Using PBE in SIESTA, the work function and density of states near the Fermi level were calculated for 11 films with (0001) faces, and these values make up the table below. For the structures, I used geometries that had been relaxed earlier with PBEsol.

| crystal | crystal structure | film | work function (eV) | DOS within 0.2 eV of the Fermi level (states/eV per atom) |
|---|---|---|---|---|
| Ta5Ge6As4(0001) | – | 11 Å, As at the surface | 4.3 | 0.3 |
| Ga3Pt2(0001) | P-3m1 | 20.9 Å | 4.3 | 0.2 |
| TaGe2(0001) | P6_222 | 11.2 Å | 4.2 | 0.7 |
| Zr3CN(0001) | R-3 | 21.1 Å | 4.1 | 0.7 |
| NbSi2(0001) | P6_222 | 6.6 Å | 3.9 | 0.9 |
| Nb2WMo2(0001) | R-3m | 13.8 Å | 3.4 | 0.8 |
| YAl3(0001) | P6_3/mmc | 4.6 Å | 3.3 | 0.4 |
| Ti(0001) | P6/mmm | 7.5 Å | 3.0 | 1.5 |
| BaPb3(0001) | R-3m | 14.3 Å | 2.8 | 0.4 |
| Ti2O3(0001) | R-3c | 9.3 Å | 2.5 | 1.0 |
| LaY(0001) | – | 11 Å, La at the surface | 2.3 | 1.7 |

The density of states near the Fermi level ranges from 0.2 states/eV per atom for Ga3Pt2(0001), which has the lowest density of states near the Fermi level, up to 1.7 states/eV per atom for LaY(0001), which has the highest density of states near the Fermi level. The work function and the density of states near the Fermi level appear to be inversely linked, since a larger work function generally comes with a lower density of states near the Fermi level in this set. An example that breaks the trend is NbSi2(0001), whose work function of 3.9 eV is larger than the 2.8 eV of BaPb3(0001), but whose density of states near the Fermi level of 0.9 states/eV per atom is higher than the 0.4 states/eV per atom of BaPb3(0001).